Crystals with the spinel structure, with net spin moments per atom

This table holds calculated net spin moments per atom for 7 crystals with the spinel structure. The method is r2SCAN, and the program is the unnamed code. Before these calculations, the structures had been relaxed with PBE. The mean atomic mass is read off the formula. It is not an output of the calculations.

| crystal | mean atomic mass (u) | net moment per atom (μB) |
|---|---|---|
| Ti2GeO4 | 33 | 0.285 |
| Cr2GeO4 | 34 | 0.857 |
| GeFe2O4 | 35 | 1.144 |
| ZnCr2S4 | 43 | 0.857 |
| Mn2GeO4 | 35 | 1.428 |
| CaMn2Se4 | 67 | 1.143 |
| CaNi2Se4 | 68 | 0.286 |

The net spin moment per atom ranges from 0.285 μB for Ti2GeO4 up to 1.428 μB for Mn2GeO4. In this table the mean atomic mass and the net spin moment per atom show no clear relation. CaMn2Se4 (mean atomic mass 67 u) and CaNi2Se4 (mean atomic mass 68 u) are nearly level in mean atomic mass. In net spin moment per atom they differ clearly, 1.143 μB against 0.286 μB.